### Calculated volume per atom and formation energy of crystals of space group R3m

For 17 crystals of space group R3m, the volume per atom and formation energy were calculated with PBEsol, using the unnamed plane-wave code. The results are collected in the following table.

```
crystal     volume per atom (Å³)  formation energy (eV/atom)
ZnAl3C3                   11.656                        0.19
SrCaIr3O8                 13.359                       -1.51
Nb3AlRu8                  15.049                        0.01
SrZrO2                    18.698                       -2.47
Si3Ge4C                   18.829                        0.32
Al8As4P3N                 19.991                       -0.48
Si7Pb                     21.957                        0.18
In4TeSeC2                 23.191                        0.45
Si3Ge4Pb                  23.485                        0.15
Tl4TeC2S                  24.598                        0.85
In2AsP                    26.762                       -0.19
In7As5P2                  27.367                       -0.19
CdHgTeS                   29.543                       -0.27
Hg5Te2Se2S                30.295                       -0.16
Ga3InBBi5                 30.576                        0.30
CdHgTeSe                  31.400                       -0.30
MgCd3Te4                  33.960                       -0.49
```

Between the volume per atom and the formation energy, no clear relation could be made out for these crystals. Crystals that contain carbon, of which there were 4, had a mean formation energy of 0.45 eV/atom, compared with -0.42 eV/atom for all others.